**Crystals of space group Pm-3m that contain selenium compared by shear modulus, lattice parameter a and band gap**

This table gives calculated values of the shear modulus, lattice parameter a and band gap for 7 crystals of space group Pm-3m that contain selenium, obtained with r2SCAN in VASP 6.6.1.

```
crystal	shear modulus (GPa)	a (Å)	band gap (eV)
Pt4Se3S	39.1	5.198	0.0
Sn3PbSe4	30.3	6.058	0.0
Pt4SeS3	39.9	5.083	0.0
LaY3Se4	32.9	5.855	0.0
Pb4TeSe3	28.6	6.281	0.5
Ca3SnSe4	32.7	5.966	0.3
CaMg3Se4	42.4	5.608	2.1
```

With some exceptions, the crystals with larger lattice parameters a are those with lower shear moduli. CaMg3Se4 and Pt4Se3S run against this tendency. Although the lattice parameter a of CaMg3Se4 is larger, 5.608 Å as against 5.198 Å, its shear modulus (42.4 GPa) is higher than that of Pt4Se3S (39.1 GPa).